**Formation energy, maximum zone-centre phonon frequency without LO shift and bulk modulus across a set of crystals of space group Cmmm**

The following table summarises calculated formation energy, maximum zone-centre phonon frequency without LO shift and bulk modulus for 9 crystals of space group Cmmm, obtained with MACE-MPA-0 in MACE.

\begin{tabular}{lrrr}
\hline
crystal & formation energy (eV/atom) & max. phonon at Γ, no LO shift (cm⁻¹) & bulk modulus (GPa) \\
\hline
TiSi2SnO8 & -2.545 & 850.4 & 232.8 \\
Mn4AlGaB4 & -0.419 & 815.4 & 210.6 \\
ScTaO4 & -3.330 & 774.5 & 187.3 \\
ZrGeO4 & -2.559 & 742.1 & 196.3 \\
NbGeO4 & -2.161 & 609.1 & 189.8 \\
TaNb2C3 & -0.579 & 604.4 & 352.3 \\
InFe5 & 0.155 & 280.4 & 150.9 \\
TiTaAl2 & -0.330 & 271.8 & 157.0 \\
Co2NiPt & -0.030 & 249.8 & 221.4 \\
\hline
\end{tabular}

Among all entries, the highest maximum zone-centre phonon frequency without LO shift is found for TiSi2SnO8 and the lowest maximum zone-centre phonon frequency without LO shift for Co2NiPt, with values of 850.4 cm⁻¹ and 249.8 cm⁻¹ respectively. Sorting the crystals by maximum zone-centre phonon frequency without LO shift reveals a general tendency for the formation energy to be lower where the maximum zone-centre phonon frequency without LO shift is higher.

A counterexample is provided by TiSi2SnO8, whose maximum zone-centre phonon frequency without LO shift of 850.4 cm⁻¹ is higher than the 774.5 cm⁻¹ of ScTaO4, while its formation energy of -2.545 eV/atom is higher than that of ScTaO4, which is -3.330 eV/atom. The maximum zone-centre phonon frequency without LO shift is nearly identical for NbGeO4 and TaNb2C3, at 609.1 cm⁻¹ and 604.4 cm⁻¹, but their formation energy differs markedly, being -2.161 eV/atom and -0.579 eV/atom respectively. The 4 crystals that contain oxygen have a mean maximum zone-centre phonon frequency without LO shift of 744.0 cm⁻¹, while the mean for the remaining crystals is 444.4 cm⁻¹.